# Computed Fermi velocity and density of states near the Fermi level for a set of crystals that contain magnesium

Calculations with PBE in FLEUR yielded the Fermi velocity and density of states near the Fermi level of 19 crystals that contain magnesium, which are listed below. The structures entering these calculations had been optimized with PBEsol. Only the mean atomic mass is taken directly from the formula rather than from the calculations.

```
crystal      structure  mean atomic mass (u)  mean Fermi velocity (×10⁵ m/s)  DOS within 0.2 eV of the Fermi level (states/eV per atom)
LiNdMgHg         F-43m                    94                             1.2                                                      2.199
SrMgGe           P-6m2                    62                             2.9                                                      0.511
MgZrRuSn         F-43m                    84                             3.4                                                      0.444
MgNb3       Cu3Au type                    76                             3.4                                                      1.348
MgZrZnRu         F-43m                    70                             4.2                                                      0.663
MgZrBi2           R-3m                   133                             4.9                                                      0.433
MgInNi2        Heusler                    64                             5.8                                                      0.585
MgNi2Ge        Heusler                    54                             5.9                                                      0.519
KMg2Ga           F-43m                    39                             6.1                                                      0.554
CaMg2           I4/mmm                    30                             6.6                                                      0.550
Li2MgPb        Heusler                    61                             8.7                                                      0.248
LiMgIn2          F-43m                    65                             9.4                                                      0.489
Mg2Cd     antifluorite                    54                             9.6                                                      0.480
Mg3Al       Cu3Au type                    25                            10.1                                                      0.405
Mg3Bi       Cu3Au type                    70                            10.3                                                      0.376
Mg3Cd       Cu3Au type                    46                            10.4                                                      0.406
Mg3In       Cu3Au type                    47                            10.5                                                      0.400
MgZnAgSn         F-43m                    79                            10.5                                                      0.462
MgAu              R-3m                   111                            10.5                                                      0.330
```

The 3 crystals that contain zirconium have a mean Fermi velocity of 4.2 ×10⁵ m/s, compared with 7.6 ×10⁵ m/s for the remainder. The data indicate an inverse tendency: where the density of states near the Fermi level is higher, the Fermi velocity is mostly lower. Not all crystals follow this pattern. The density of states near the Fermi level is higher for MgZnAgSn (0.462 states/eV per atom) than for Li2MgPb (0.248 states/eV per atom), whereas the Fermi velocity of MgZnAgSn (10.5 ×10⁵ m/s) is higher than that of Li2MgPb (8.7 ×10⁵ m/s). A further exception is found for CaMg2 and MgZrRuSn. Although CaMg2 has the higher density of states near the Fermi level (0.550 states/eV per atom against 0.444 states/eV per atom), its Fermi velocity is higher than that of MgZrRuSn (6.6 ×10⁵ m/s against 3.4 ×10⁵ m/s).